## Iron vacancies, calculated outward shift of the neighbours, defect formation energy and maximum shift of a host atom

For 12 iron vacancies, the outward shift of the neighbours, defect formation energy and maximum shift of a host atom were calculated with PBE in VASP 6.6.1. The values are given below.

| crystal | crystal structure | defect | mean outward shift of neighbours (Å) | defect formation energy (eV) | max. shift of a host atom (Å) |
|---|---|---|---|---|---|
| FeNi6Pt | P4/mmm | Fe vacancy, cell of 31 atoms | −0.022 | 1.835 | 0.034 |
| MnFePd6 | Fm-3m | Fe vacancy, cell of 31 atoms | 0.008 | 1.644 | 0.008 |
| FeNi | R-3m | Fe vacancy, cell of 31 atoms | −0.036 | 1.731 | 0.048 |
| ZrFe2 | cubic Laves | Fe vacancy, cell of 23 atoms | −0.012 | 2.735 | 0.022 |
| V2FePd | P4/mmm | Fe vacancy, cell of 31 atoms | −0.016 | 2.128 | 0.135 |
| FeSbAs | Pmn2_1 | Fe vacancy, cell of 23 atoms | −0.023 | 1.456 | 0.135 |
| CaFe2AsP | I4mm | Fe vacancy, cell of 24 atoms | −0.125 | 0.821 | 0.200 |
| FeP2 | Pnnm | Fe vacancy, cell of 23 atoms | −0.051 | 1.948 | 0.152 |
| Fe | I4/mmm | Fe vacancy, cell of 31 atoms | −0.018 | 2.059 | 0.037 |
| TiFe | CsCl type | Fe vacancy, cell of 31 atoms | −0.058 | 0.832 | 0.058 |
| Fe2As | P4/nmm | Fe vacancy (12-fold site), cell of 23 atoms | −0.063 | 0.484 | 0.224 |
| Fe2SbAsO6 | R3m | Fe vacancy (6-fold site), cell of 29 atoms | 0.193 | 3.956 | 0.333 |

As a rule, the outward shift of the neighbours rises with the defect formation energy in this table. The Fe vacancy in FeP2 and the Fe vacancy in MnFePd6 run against this. The Fe vacancy in FeP2 has the higher defect formation energy (1.948 eV against 1.644 eV), but its outward shift of the neighbours, −0.051 Å, is smaller than the 0.008 Å of the Fe vacancy in MnFePd6. The Fe vacancy in Fe2SbAsO6 has the largest outward shift of the neighbours (0.193 Å) and the Fe vacancy in CaFe2AsP the smallest outward shift of the neighbours (−0.125 Å). Neutral defects are assumed throughout. The energies are referred to exchange of atoms with the pure elements.